Here we have 14 crystals that contain palladium. Their mean nearest-neighbour distance and elastic constant C12 were computed with EAM, using LAMMPS 22 Jul 2025.

| crystal | structure | mean nearest-neighbour distance (Å) | C12 (GPa) |
|---|---|---|---|
| TaPd8 | I4/mmm | 2.758 | 108.0 |
| Fe2CoPd5 | P4/mmm | 2.664 | 121.7 |
| CoCuPd | P-3m1 | 2.587 | 121.9 |
| Cu3Pd2 | R-3m | 2.599 | 122.6 |
| CoPd8 | I4/mmm | 2.698 | 132.3 |
| AlPd3 | Cu3Au type | 2.778 | 135.0 |
| FeCo2Pd2 | R3m | 2.558 | 136.6 |
| Co3Ni4Pd8Pt | R3m | 2.603 | 145.9 |
| FePd4 | R-3m | 2.673 | 154.3 |
| AuPd4 | R-3m | 2.754 | 155.5 |
| Fe3Pd4Pt | I4/mmm | 2.661 | 163.2 |
| Fe4Co3Pd | Im-3m | 2.486 | 167.0 |
| Au2PdPt | P-6m2 | 2.815 | 175.2 |
| Fe2Pd3Pt3 | P4mm | 2.679 | 202.7 |

Looking at the elastic constant C12, Fe2Pd3Pt3 sits at the top with 202.7 GPa, while TaPd8 is at the bottom with 108.0 GPa. In this table, the mean nearest-neighbour distance and the elastic constant C12 show no clear relation to each other. A mean elastic constant C12 of 171.8 GPa holds for the 4 crystals that contain platinum, while the rest average 135.5 GPa. FePd4 and Fe2Pd3Pt3 have nearly the same mean nearest-neighbour distance (2.673 Å and 2.679 Å), but clearly different elastic constants C12: 154.3 GPa against 202.7 GPa.